Below, 10 crystals that contain iron are listed together with their formation energy and net spin moment per atom, which were obtained from PBE calculations in VASP. It should be kept in mind that the mean atomic mass is given by the formula alone.

| crystal | formation energy (eV/atom) | net moment per atom (μB) | mean atomic mass (u) |
|---|---|---|---|
| La5Fe6Co13 (R-3m) | -0.01 | 1.22 | 74.82 |
| Y5Fe8Ni2 (I-4) | -0.14 | 1.00 | 67.25 |
| Fe3S4 (Fd-3m) | -0.38 | 0.28 | 42.25 |
| LaFe2CoSi2 (P6/mmm) | -0.40 | 0.25 | 60.95 |
| CrFeCoMo3B4 (Pm) | -0.42 | 0.22 | 49.79 |
| FeCo3O8 (R-3) | -0.88 | 0.21 | 30.05 |
| Nb9Fe2Os4 (Cmm2) | -0.16 | 0.12 | 113.92 |
| Fe2Hg3Sn2 (Pnma) | 0.25 | 0.00 | 135.84 |
| La2Fe4Si3Sb (P4mm) | -0.54 | 0.00 | 70.72 |
| FeAuSeO (P4/nmm) | -0.27 | 0.00 | 86.95 |

A tendency is seen for the formation energy to rise with the mean atomic mass: a higher mean atomic mass mostly goes with a higher formation energy. This tendency is not followed by La2Fe4Si3Sb and Fe3S4. Although La2Fe4Si3Sb has the higher mean atomic mass (70.72 u, compared with 42.25 u for Fe3S4), its formation energy of -0.54 eV/atom is lower than the -0.38 eV/atom of Fe3S4. The formation energy ranges from -0.88 eV/atom for FeCo3O8 to 0.25 eV/atom for Fe2Hg3Sn2.